Notes on crystals of three elements: band gap, density of states near the Fermi level and density

Each row is one of 9 crystals of three elements. The columns hold the band gap, density of states near the Fermi level and density. We calculated them in VASP 6.6.1 with PBE+D4.

```
crystal,band gap (eV),DOS within 0.2 eV of the Fermi level (states/eV per atom),density (g/cm³)
AlBAs2 (P-3m1),0.0,0.338,4.48
CaIn2Si2 (P4mm),0.0,0.170,3.98
ZnSiN2 (P-6m2),0.0,0.272,4.39
Al2GaCu2 (P3m1),0.0,0.311,5.75
AlBP2 (P-3m1),0.0,0.299,2.92
BaLaBi (I4/mmm),0.0,1.255,6.86
Li2AgSb (Heusler),0.0,0.287,5.96
InAuO (Cmme),0.0,0.077,8.95
Ga2PN (P3m1),0.0,0.080,4.93
```

In this table, the density and the density of states near the Fermi level show no clear relation. Of all crystals here, InAuO has the highest density: 8.95 g/cm³. AlBP2 has the lowest density: 2.92 g/cm³.